## Mean nearest-neighbour distance and density for a set of crystals that contain iridium

Below are mean nearest-neighbour distance and density for 16 crystals that contain iridium. These are calculated values, obtained with LDA in GPAW. Mean atomic mass comes from the chemical formula, not from the calculations.

| crystal | mean nearest-neighbour distance (Å) | density (g/cm³) | mean atomic mass (u) |
|---|---|---|---|
| Ga3Au2Ir2Si3 (Pm) | 2.481 | 11.22 | 107 |
| IrSe2 (CdI2 type) | 2.462 | 10.29 | 117 |
| IrSi (CsCl type) | 2.566 | 14.06 | 110 |
| IrMoSi (half-Heusler) | 2.496 | 10.97 | 105 |
| Hg2Ir (P4/mmm) | 2.717 | 16.06 | 198 |
| HfIrSb (half-Heusler) | 2.691 | 13.63 | 164 |
| Ga2IrRu (Heusler) | 2.581 | 13.57 | 108 |
| ZrZnIr2 (Heusler) | 2.690 | 14.99 | 135 |
| Sc3Ag2Ir (P-3m1) | 2.798 | 8.58 | 90 |
| CuIr (P4/mmm) | 2.604 | 16.88 | 128 |
| LaIr3Si2 (P6/mmm) | 2.560 | 13.13 | 129 |
| AlGaIr2 (P4/mmm) | 2.588 | 14.98 | 120 |
| CaIr2 (cubic Laves) | 2.776 | 13.78 | 142 |
| GaIr (CsCl type) | 2.600 | 16.07 | 131 |
| TiZnIr2 (P4/mmm) | 2.611 | 15.27 | 124 |
| NiIrSiGe (Pmn2_1) | 2.364 | 10.83 | 88 |

For CuIr the density is 16.88 g/cm³, the highest value here. For Sc3Ag2Ir it is 8.58 g/cm³, the lowest value. Where the density is higher, the mean atomic mass is mostly higher too.

An exception: CuIr has a higher density than HfIrSb (16.88 g/cm³ against 13.63 g/cm³), yet its mean atomic mass of 128 u is lower than the 164 u of HfIrSb. HfIrSb has the heavier atoms, yet it is less dense than CuIr. Its atoms take up more room: 19.995 Å³ per atom against 12.578 Å³. Density is the mean atomic mass divided by the volume per atom, so the larger volume outweighs the heavier atoms. With 16.06 g/cm³ and 16.07 g/cm³, the densities of Hg2Ir and GaIr nearly match. Their mean atomic masses, 198 u and 131 u, do not.